Using VASP at the PBEsol level, I obtained the volume per atom, elastic constant C13, density and elastic constant C11 for 10 crystals that contain bismuth, as tabulated below.

| crystal | structure | volume per atom (Å³) | C13 (GPa) | density (g/cm³) | C11 (GPa) |
|---|---|---|---|---|---|
| AgBiTe2 | R-3m | 28.126 | 49.1 | 8.4 | 86.7 |
| Al2GaBi3 | P3m1 | 31.918 | 24.4 | 6.5 | 76.2 |
| KBiF6 | P4_2/mcm | 17.849 | 13.9 | 4.2 | 27.8 |
| InNi2AuBi | P3m1 | 17.747 | 84.3 | 11.9 | 167.4 |
| ScGa2BiO6 | R3 | 11.342 | 87.2 | 7.2 | 286.8 |
| Ca3Bi2 | P-3m1 | 33.783 | 27.4 | 5.3 | 58.5 |
| CaMg2BiN | P4/mmm | 18.918 | 28.6 | 5.5 | 125.1 |
| Bi2O3 | P-3m1 | 15.164 | 98.2 | 10.2 | 192.2 |
| BiAs | R3m | 27.231 | 30.6 | 8.7 | 114.5 |
| ScAl2BiO6 | R3 | 10.379 | 81.2 | 6.5 | 349.6 |

In general, the elastic constant C13 is higher where the elastic constant C11 is higher, although the trend is not strict. An exception: CaMg2BiN has a higher elastic constant C11 than AgBiTe2 (125.1 GPa against 86.7 GPa), yet its elastic constant C13 of 28.6 GPa is lower than the 49.1 GPa of AgBiTe2.